For 8 crystals of space group P31m that contain sulfur, density, band gap and volume per atom were calculated with PBE+D3(BJ) in VASP 6.6.1 and are tabulated below.

```
crystal        density (g/cm³)  band gap (eV)  volume per atom (Å³)
Hf3Te2SeS3               7.244           0.00                  24.6
Ga3In9Te2Se9S            5.385           0.25                  28.8
Ge2SnSe3S3               5.010           0.25                  22.0
Pt3Se5S                  9.580           0.00                  19.5
Mg3Zn2CdSe3S3            3.840           1.84                  23.4
Ga6In6Te5SeS6            5.062           0.00                  27.6
Hf3TeSe2S3               7.090           0.24                  23.9
Al4Te2SeS                3.710           0.87                  26.5
```

No clear trend links the density to the volume per atom for these crystals. The density follows from the mean atomic mass over the volume per atom, times 1.6605 to convert from u/Å³ to g/cm³. The 5 crystals that contain tellurium have a mean volume per atom of 26.3 Å³, against 21.6 Å³ for the rest. Calculations of this kind cannot confirm that every crystal here can be made. Some exist only on paper.